Computed maximum atomic spin moments for crystals of three elements

I've put the maximum atomic spin moments of 10 crystals of three elements into the table below. The figures come from PBEsol calculations run in Quantum ESPRESSO. I should mention that the crystal structures were relaxed beforehand with PBE, not with the method used here. The mean atomic mass follows from the formula alone and needs no calculation of this kind.

```
crystal            max. spin moment of an atom (μB)  mean atomic mass (u)
VSiC2 (Pm)                                      0.4                  25.8
TiVO4 (Cmmm)                                    0.8                  27.1
TiCrO3 (R32)                                    2.1                  29.6
NbRuO4 (Cmmm)                                   0.6                  43.0
Zr2CrN3 (I4/mmm)                                2.4                  46.1
TaCrO4 (Cmmm)                                   2.4                  49.5
AlCo2Cu2 (I4/mmm)                               0.8                  54.4
Co8SiGe3 (P-6m2)                                0.0                  59.8
KFe2As2 (I4/mmm)                                0.9                  60.1
Ag2PtIr (Pmm2)                                  0.2                 150.8
```

Split the table into the 3 crystals that contain chromium and the rest, and the mean maximum atomic spin moment is 2.3 μB in the first group and 0.5 μB in the second. There is no obvious link between the maximum atomic spin moment and the mean atomic mass here.